The table lists the Grüneisen parameter, volume per atom and heat capacity at 300 K of 6 crystals of two elements, all calculated with PBEsol in VASP 6.6.1.

| crystal | structure | Grüneisen parameter at 300 K | volume per atom (Å³) | isobaric heat capacity at 300 K (J/(K·mol of atoms)) |
|---|---|---|---|---|
| CdS | zinc blende | 0.4 | 24.8 | 23 |
| ZrTi | P4/mmm | 1.1 | 19.4 | 25 |
| LaBr3 | P6_3/m | 1.3 | 30.2 | 25 |
| CaCd | CsCl type | 1.5 | 26.9 | 25 |
| TiS | NiAs type | 1.8 | 14.3 | 22 |
| ZnO | rock salt | 2.1 | 9.8 | 22 |

On the whole, the crystals with a larger volume per atom are also the ones with a higher heat capacity at 300 K. CdS breaks this: its volume per atom is larger than that of ZrTi, 24.8 Å³ against 19.4 Å³, yet its heat capacity at 300 K is lower, 23 J/(K·mol of atoms) against 25 J/(K·mol of atoms). Looking at volume per atom, the range runs from 9.8 Å³ for ZnO up to 30.2 Å³ for LaBr3.